# Crystals of four elements: calculated band gaps

The table below lists the band gaps of 10 crystals of four elements, as calculated with optB88-vdW in SIESTA 5.4.2. Prior to these calculations, all structures were relaxed with PBEsol. The mean atomic mass is not a calculated result. It follows directly from the chemical formula.

```
crystal             band gap (eV)  mean atomic mass (u)
Fe3CoNiPt (P4mm)              0.0                 80.04
MnFe2Ni12Pt (R-3m)            0.0                 66.63
SrZrNi4P4 (C2/m)              0.0                 53.75
La2InSi2Pb (Imm2)             0.0                109.33
Al5GaSb2As4 (P3m1)            0.3                 62.32
AlGaIn2As4 (Pm)               0.3                 78.25
MgZnPI (P3m1)                 0.9                 61.89
KNaTa2O6 (Amm2)               2.1                 52.00
LiTa2AgO6 (R3)                2.2                 57.27
NaLiTa2O6 (R3)                3.3                 48.78
```

- The mean atomic mass tends to decrease as the band gap increases. Crystals whose band gap is larger mostly show a lower mean atomic mass.
- One exception is Al5GaSb2As4, compared with SrZrNi4P4. Although the band gap of Al5GaSb2As4 is larger (0.3 eV against 0.0 eV), its mean atomic mass (62.32 u) is higher than that of SrZrNi4P4 (53.75 u).
- Separating the 3 crystals that contain tantalum from the rest gives mean band gaps of 2.5 eV and 0.2 eV, respectively.